### Films that contain sodium: mean nearest-neighbour distance, surface energy, electron affinity and minimum direct gap

This data set lists the mean nearest-neighbour distance, surface energy, electron affinity and minimum direct gap of 11 films that contain sodium, all calculated with PBEsol in VASP.

| crystal | crystal structure | film | mean nearest-neighbour distance (Å) | surface energy (J/m²) | electron affinity (eV) | minimum direct gap (eV) |
|---|---|---|---|---|---|---|
| NaLiAl2O4(010) | C2/m | 7.1 Å | 1.91 | 1.83 | 2.2 | 3.141 |
| NaLiAsPN4(100) | I-4 | 4.9 Å | 1.79 | 1.39 | 2.0 | 2.507 |
| NaC(110) | I4_1/acd | 4.7 Å | 1.87 | 0.41 | 0.8 | 3.833 |
| Na2Zn2S3(010) | P2_1/c | 3.5 Å | 2.33 | 0.38 | 2.2 | 2.590 |
| NaCl(110) | rock salt | 9.9 Å | 2.73 | 0.36 | 1.9 | 4.309 |
| NaMoO3F(010) | P2_1/m | 3.7 Å | 1.87 | 0.27 | 4.2 | 3.833 |
| NaInSe2(11-20) | R-3m | 4.0 Å | 2.67 | 0.25 | 3.4 | 2.252 |
| NaSbTe2(11-20) | R-3m | 4.4 Å | 2.85 | 0.24 | 3.1 | 1.549 |
| NaNO2(100) | Imm2 | 8.9 Å | 1.55 | 0.19 | 3.2 | 2.361 |
| Na2LiN3O6(010) | Imm2 | 10.3 Å | 1.52 | 0.19 | 2.9 | 2.435 |
| NaLiSb2Se4(010) | Cm | 11.5 Å | 2.62 | 0.18 | 4.4 | 0.432 |

NaLiSb2Se4(010) has the largest electron affinity in this set, 4.4 eV, while NaC(110) has the smallest, 0.8 eV. As a general tendency, the electron affinity is smaller where the surface energy is higher. Compare NaMoO3F(010) with Na2LiN3O6(010). Although NaMoO3F(010) has the higher surface energy (0.27 J/m², against 0.19 J/m² for Na2LiN3O6(010)), its electron affinity of 4.2 eV is larger than the 2.9 eV of Na2LiN3O6(010).